A table of transverse speed of sound, Poisson's ratio and longitudinal speed of sound for crystals of space group P-43m

The table below lists the transverse speed of sound, Poisson's ratio and longitudinal speed of sound of 17 crystals of space group P-43m, all calculated with PET-OMat-S in UPET 0.3.1.

```
crystal      transverse speed of sound (km/s)  Poisson's ratio  longitudinal speed of sound (km/s)
LiAg3Cl4                                  1.1           0.4209                                 3.0
CdHg3Se4                                  1.4           0.3419                                 3.0
Hg4SeS3                                   1.6           0.3363                                 3.1
Mn3CdTe4                                  1.6           0.3502                                 3.3
PdPtSi                                    1.6           0.4153                                 4.3
Mg3Ag2Se4                                 1.6           0.3859                                 3.8
Mg4TeSe3                                  2.1           0.3459                                 4.3
Sc4Au4GeSn3                               2.2           0.3047                                 4.1
GaIn3As4                                  2.3           0.2753                                 4.1
Ge3As4                                    2.4           0.2238                                 3.9
Ta3SiC4                                   2.4           0.3716                                 5.3
ErY3Ni4Sb4                                2.8           0.2327                                 4.8
In3BP4                                    2.9           0.2729                                 5.3
ZnBe3Se4                                  3.1           0.2363                                 5.3
Zr4Co4Sb3P                                3.3           0.2348                                 5.6
Li4Zn4As3P                                3.4           0.1944                                 5.5
Si7Ge                                     4.7           0.2163                                 7.8
```

The transverse speed of sound ranges from 1.1 km/s for LiAg3Cl4 up to 4.7 km/s for Si7Ge. Broadly speaking, the crystals with a higher transverse speed of sound are also those with a higher longitudinal speed of sound, though the link is a tendency rather than a rule. A case that runs against it is Ge3As4, whose transverse speed of sound of 2.4 km/s exceeds the 1.6 km/s of PdPtSi, while its longitudinal speed of sound of 3.9 km/s is lower than the value for PdPtSi, 4.3 km/s. Taking the 3 crystals that contain phosphorus as one group, we find a mean transverse speed of sound of 3.2 km/s, and for all other crystals 2.2 km/s.